In the table that follows, 11 crystals that contain beryllium are listed together with their volume per atom and band gap, as calculated with AM05 in VASP. It should be borne in mind that the mean atomic mass is determined by the chemical formula alone and was not calculated.

```
crystal       structure  mean atomic mass (u)  volume per atom (Å³)  band gap (eV)
BePbS2             R-3m                    70                18.106          0.000
BeTe        zinc blende                    68                22.222          1.916
Be4GaRe           F-43m                    49                 9.767          0.000
La2Be3P4          P-6m2                    48                21.741          0.000
BeSe        zinc blende                    44                17.009          2.544
BeCu3S4           P-43m                    41                16.221          0.000
BeNi          CsCl type                    34                 8.624          0.000
BeCu3O4           P-43m                    33                 9.853          0.000
Be2SiSnN4          Ama2                    28                 9.671          2.226
Be12Pt           I4/mmm                    23                 8.344          0.000
Be2C       antifluorite                    10                 6.695          1.027
```

At one end of the range lies BeTe, with a volume per atom of 22.222 Å³, and at the other end lies Be2C, with a volume per atom of 6.695 Å³. As a rule, though not without exceptions, the crystals with the larger volumes per atom are also those with the higher mean atomic masses. Comparison of BeSe with Be4GaRe shows a departure from this pattern. The volume per atom of BeSe is larger (17.009 Å³ compared with 9.767 Å³), whereas its mean atomic mass is lower (44 u compared with 49 u).